Using the unnamed code with PBE, we computed the change in volume per atom and distance to the site's neighbours of 11 phosphorus-doped crystals. The table summarizes the results.

```
crystal,crystal structure,defect,change in volume (%),mean distance to neighbours (Å)
CoPdO2,R-3m,"P-doped, cell of 28 atoms",3.678,2.088
SiGe7,P-43m,"P-doped, cell of 64 atoms",0.086,2.458
Sn3PbTe4,Pm-3m,"P-doped, cell of 32 atoms",-2.591,2.939
Hf3Ti2N5,C2/m,"P-doped, cell of 30 atoms",3.733,2.400
TaNbO5,P2_1/m,"P-doped, cell of 28 atoms",3.797,2.370
ZnS,R3m,"P-doped, cell of 40 atoms",0.100,2.339
Zn6SeS5,Cm,"P-doped, cell of 24 atoms",0.137,2.328
Y2O3,C2/m,"P-doped, cell of 30 atoms",3.226,2.732
RbNaH2O2,Pm,"P-doped, +1% biaxial strain in the (001) plane, cell of 36 atoms",4.523,1.432
Si2Ge13Sn,P3m1,"P-doped, cell of 48 atoms",-0.105,2.505
Mg3Cd3Se5S,P3m1,"P-doped, cell of 48 atoms",-0.619,2.532
```

Across the table, distance to the site's neighbours and change in volume per atom mostly move in opposite directions, a larger distance to the site's neighbours usually meaning a smaller change in volume per atom. P-doped Hf3Ti2N5 runs against this trend: its distance to the site's neighbours is larger than that of P-doped Zn6SeS5 (2.400 Å against 2.328 Å), yet its change in volume per atom, at 3.733 %, is larger than the 0.137 % of P-doped Zn6SeS5. Here too the tendency fails, for P-doped Y2O3 and P-doped SiGe7. P-doped Y2O3 has the larger distance to the site's neighbours (2.732 Å against 2.458 Å), and still its change in volume per atom is larger (3.226 % against 0.086 % for P-doped SiGe7). With almost equal distances to the site's neighbours, 2.370 Å for P-doped TaNbO5 and 2.339 Å for P-doped ZnS, the two still differ clearly in change in volume per atom: 3.797 % against 0.100 %.